Crystals that contain selenium compared by minimum direct gap and effective electron mass

The table below gives the minimum direct gap and effective electron mass of 9 crystals that contain selenium, calculated with optB88-vdW in CP2K 2026.2. Keep in mind that the structures were not relaxed with the same method: the relaxation was done with PBEsol. Do not confuse the mean atomic mass with the calculated values. It is taken from the formula.

\begin{tabular}{lrrrr}
\hline
crystal & structure & mean atomic mass (u) & minimum direct gap (eV) & electron mass (mₑ) \\
\hline
Mg2Cd4Te3Se3 & P3m1 & 93.16 & 0.5 & 0.09 \\
Zn4Te3Se & P-43m & 90.41 & 1.0 & 0.08 \\
MgCd3Se3S & R3m & 78.81 & 0.9 & 0.10 \\
Mg3Cd5SeS7 & P3m1 & 58.65 & 1.2 & 0.17 \\
Rb4HfSe4 & P-43m & 92.92 & 2.5 & 0.38 \\
ZrPbSeO2 & P4/mmm & 81.88 & 1.1 & 0.13 \\
La2SeO2 & P-3m1 & 77.76 & 2.8 & 0.68 \\
Cd10Se9S & Cm & 93.34 & 0.6 & 0.06 \\
Rb4ZrSe4 & P-43m & 83.22 & 2.6 & 0.44 \\
\hline
\end{tabular}

The effective electron mass runs from 0.06 mₑ for Cd10Se9S up to 0.68 mₑ for La2SeO2. In most cases, going to a crystal with a larger minimum direct gap also brings a larger effective electron mass. The tendency does not hold everywhere. Take Zn4Te3Se and Mg2Cd4Te3Se3: Zn4Te3Se has the larger minimum direct gap, 1.0 eV against 0.5 eV, but its effective electron mass of 0.08 mₑ is smaller than the 0.09 mₑ of Mg2Cd4Te3Se3.